Here we gather the calculated lattice parameter c, formation energy, lattice parameter b and volume per atom of 6 crystals of space group Pnnm that contain nitrogen. Every value was obtained with PBEsol using the unnamed code.

```
crystal   c (Å)  formation energy (eV/atom)  b (Å)  volume per atom (Å³)
SiN      2.8868                     -0.9362   7.24                  12.5
HfMoN2   2.9708                     -1.0704   5.74                  10.7
NbMoN2   2.8899                     -0.9119   5.72                  10.2
TiMoN2   2.8394                     -1.1738   5.54                   9.6
VMoN2    2.7810                     -0.9285   5.46                   9.1
CN       2.3611                      0.2161   5.28                   6.1
```

Of all the crystals in the table, SiN has the largest lattice parameter b, at 7.24 Å, whereas CN has the smallest lattice parameter b, at 5.28 Å. Sorting the crystals by lattice parameter b gives exactly the same order as sorting them by volume per atom, without a single exception.